# Effective hole mass and lattice parameter a for crystals of space group P-43m that contain nitrogen, as calculated

The table below lists the effective hole mass and lattice parameter a of 6 crystals of space group P-43m that contain nitrogen, all calculated with PBE in CP2K.

```
crystal  hole mass (mₑ)  a (Å)
Mg4TiN4            1.17   4.88
B4AsN3             0.39   3.97
ScAl3N4            2.05   4.53
Al4P3N             0.41   5.22
Mg4HfN4            1.19   4.95
Sc3AlN4            2.00   4.77
```

If we sort the crystals by effective hole mass, their lattice parameter a follows no clear pattern. The lattice parameter a ranges from 3.97 Å for B4AsN3 up to 5.22 Å for Al4P3N.